Calculated values (PET-MAD-S 1.6+D3(BJ), UPET) of the density, shear modulus, bulk modulus and Poisson's ratio are tabulated for 10 crystals that contain tellurium.

```
crystal            density (g/cm³)  shear modulus (GPa)  bulk modulus (GPa)  Poisson's ratio
Cs2HgTe2 (Pbam)                5.0                 4.84               12.08           0.3233
Sb2Te3 (Pnma)                  6.2                 9.08               21.07           0.3115
Mg2HgTe2Se (Imm2)              5.1                12.92               40.86           0.3570
Sb4TeSe3S2 (Cm)                5.6                13.62               27.87           0.2898
Ga2TeSe (P-6m2)                5.3                16.16               26.27           0.2447
Ga4Te3Se (P-6m2)               5.3                17.54               27.78           0.2392
Sb4Te2Se3S (Cm)                5.9                17.59               30.26           0.2565
BiSbTeS2 (P2/m)                6.3                18.31               36.74           0.2863
MoTeSe (C2/m)                  7.2                27.24               36.33           0.2001
ZnTe (P6_222)                  6.3                31.32               55.77           0.2635
```

The density and the shear modulus tend to increase together. Sb2Te3 and Ga4Te3Se run against this. Sb2Te3 has the higher density (6.2 g/cm³ against 5.3 g/cm³), but its shear modulus, 9.08 GPa, is lower than the 17.54 GPa of Ga4Te3Se. The density ranges from 5.0 g/cm³ for Cs2HgTe2 to 7.2 g/cm³ for MoTeSe.